Crystals that contain antimony and their calculated density, density of states near the Fermi level and volume per atom

For 6 crystals that contain antimony, the table gives the density, density of states near the Fermi level and volume per atom as obtained from BEEF-vdW calculations carried out with VASP 6.6.1.

```
crystal     structure  density (g/cm³)  DOS within 0.2 eV of the Fermi level (states/eV per atom)  volume per atom (Å³)
Ni3Sb        P6_3/mmc              9.4                                                        0.8                 13.16
Ti2CoRuSb2        R3m              7.5                                                        1.0                 18.38
Ti2FeCoSb2        R3m              7.2                                                        0.9                 17.43
Ti2MnCoSb2        R3m              7.0                                                        0.6                 18.01
InBSb2           P3m1              5.7                                                        0.3                 27.06
BSbAsP            R3m              5.1                                                        0.2                 19.34
```

The largest volume per atom in the table belongs to InBSb2 (27.06 Å³), the smallest to Ni3Sb (13.16 Å³). On the whole, the volume per atom is smaller where the density is higher.

Ti2CoRuSb2 and Ti2FeCoSb2 go against this trend. Ti2CoRuSb2 has the higher density of the two (7.5 g/cm³ against 7.2 g/cm³), yet its volume per atom, 18.38 Å³, is larger than that of Ti2FeCoSb2, 17.43 Å³. The mean atomic mass of Ti2CoRuSb2 is 83.21 u, while that of Ti2FeCoSb2 is 75.67 u. This difference is why Ti2CoRuSb2 ends up denser than Ti2FeCoSb2, despite its larger volume per atom, since density is the mean atomic mass divided by the volume per atom. Not all of these crystals are necessarily possible to make, and calculations like these do not settle the matter. Some of them exist only on paper.